### Crystals of space group Cm that contain oxygen compared by volume per atom and Debye temperature

For 15 crystals of space group Cm that contain oxygen, we calculated volume per atom and Debye temperature with PET-OMat-S, using UPET. The results are given in the following table.

| crystal | volume per atom (Å³) | elastic Debye temperature (K) |
|---|---|---|
| Sc2FeBiO6 | 17.98 | 302.4 |
| Sc2FeSbO6 | 16.60 | 340.4 |
| MnCdO2 | 15.57 | 277.7 |
| MnZn2Cd3O6 | 14.89 | 283.4 |
| HfW2SnN4O4 | 14.16 | 398.1 |
| HfVO4 | 13.59 | 410.0 |
| ZnCdCo2O4 | 13.41 | 320.4 |
| MgMnO2 | 13.24 | 458.6 |
| Ta2MnFeO8 | 13.21 | 432.7 |
| ZnCdCu2O4 | 13.07 | 269.3 |
| TaVP2O10 | 13.01 | 392.7 |
| NaLiNbO2 | 12.99 | 418.3 |
| MgNbVO6 | 12.26 | 436.1 |
| TaNbAl2O8 | 12.15 | 560.6 |
| TaAl2SbO8 | 12.13 | 541.8 |

There is a general tendency for the Debye temperature to be lower in crystals whose volume per atom is larger. Against this trend, Sc2FeSbO6 has a larger volume per atom than ZnCdCu2O4 (16.60 Å³ versus 13.07 Å³), and still the Debye temperature of Sc2FeSbO6 is higher: 340.4 K against 269.3 K. If the table is split into the 4 crystals that contain cadmium and the remainder, the mean Debye temperature is 287.7 K in the first group and 426.5 K in the second.